Crystals of space group P-43m: density, volume per atom and band gap

The following table collects the calculated density, volume per atom and band gap of 17 crystals of space group P-43m. The calculations were carried out in GPAW at the PBEsol+D3(BJ) level. No calculation enters the mean atomic mass, which is given by the formula of each crystal.

```
crystal   density (g/cm³)  volume per atom (Å³)  band gap (eV)  mean atomic mass (u)
AlGa3P4             3.716                  20.1          1.489                  45.0
Hg4SeS3             7.902                  25.7          0.000                 122.2
Ga4SbP3             4.689                  21.8          0.425                  61.7
Zn4TeSe3            5.679                  22.9          1.109                  78.3
Na5Li3O4            2.381                  11.6          2.881                  16.6
B4As3N              5.241                  11.2          0.180                  35.3
Ga4BiP3             5.393                  22.4          0.000                  72.6
ZnCd3Te4            6.101                  31.1          0.909                 114.1
Na3Li5O4            2.271                  10.2          3.559                  14.0
Cd3HgTe4            6.635                  32.8          0.396                 131.0
Zn4SeS3             4.669                  19.4          1.896                  54.6
Cd4SeS3             5.252                  24.7          0.894                  78.1
CdHg3Te4            7.673                  33.1          0.000                 153.1
Ga4As3P             5.091                  21.8          0.880                  66.8
GaAl3N4             4.010                  10.7          3.341                  25.8
Ga4AsP3             4.488                  20.7          1.186                  55.8
Cd4Se3S             5.671                  26.3          0.642                  89.8
```

- The largest volume per atom in the table belongs to CdHg3Te4, with 33.1 Å³, and the smallest to Na3Li5O4, with 10.2 Å³.
- A larger volume per atom goes, as a rule, with a higher mean atomic mass.
- The tendency does not hold for AlGa3P4 and Zn4SeS3. With a volume per atom of 20.1 Å³, AlGa3P4 exceeds Zn4SeS3 (19.4 Å³), but the mean atomic mass of AlGa3P4, 45.0 u, is lower than that of Zn4SeS3, 54.6 u.
- The 5 crystals that contain cadmium have a mean volume per atom of 29.6 Å³. For the remaining crystals the mean is 18.2 Å³.
- Descending the group in the series Zn4SeS3 19.4 Å³, Cd4SeS3 24.7 Å³, Hg4SeS3 25.7 Å³, the volume per atom grows from each member to the next.